This page collects the band gaps of 8 crystals of space group R3m that contain sulfur, as calculated with MS2 in VASP 6.6.1. Before these calculations, all structures had been relaxed using PBEsol. The mean atomic mass was worked out from the formula of each crystal, not from the calculations.

| crystal | band gap (eV) | mean atomic mass (u) |
|---|---|---|
| Hg5TeSe2S2 | 0.00 | 135 |
| CdHg4S5 | 0.00 | 108 |
| Zn5TeSe2S2 | 0.66 | 68 |
| ScAgS2 | 1.45 | 54 |
| LiGaTeS | 1.71 | 59 |
| Mg4TeSeS2 | 1.91 | 46 |
| Zn4CdS5 | 2.02 | 53 |
| Mg2TeS | 2.03 | 52 |

Broadly speaking, crystals whose band gap is larger mostly have a lower mean atomic mass. This does not hold for LiGaTeS and ScAgS2. The band gap of LiGaTeS is larger (1.71 eV against 1.45 eV), but its mean atomic mass of 59 u is higher than the 54 u of ScAgS2.

Calculations of this kind do not show whether all of these crystals can be made, and some of them exist only on paper.